Crystals of space group P4/mcc compared by lattice parameter a, transverse speed of sound and formation energy

With PET-OMat-S in UPET 0.3.1, we calculate the lattice parameter a, transverse speed of sound and formation energy of 6 crystals of space group P4/mcc and list them below.

```
crystal,a (Å),transverse speed of sound (km/s),formation energy (eV/atom)
Ti4NiP,6.015,3.2,-0.63
TaS4,5.514,3.1,-0.55
TaSe4,6.020,2.0,-0.52
NbTe4,6.658,1.4,-0.33
Mn4BC,4.889,3.6,-0.18
CoW4P,5.906,2.5,-0.04
```

Across the table, the formation energy and the lattice parameter a vary without a clear pattern between them. The formation energy ranges from −0.63 eV/atom for Ti4NiP to −0.04 eV/atom for CoW4P.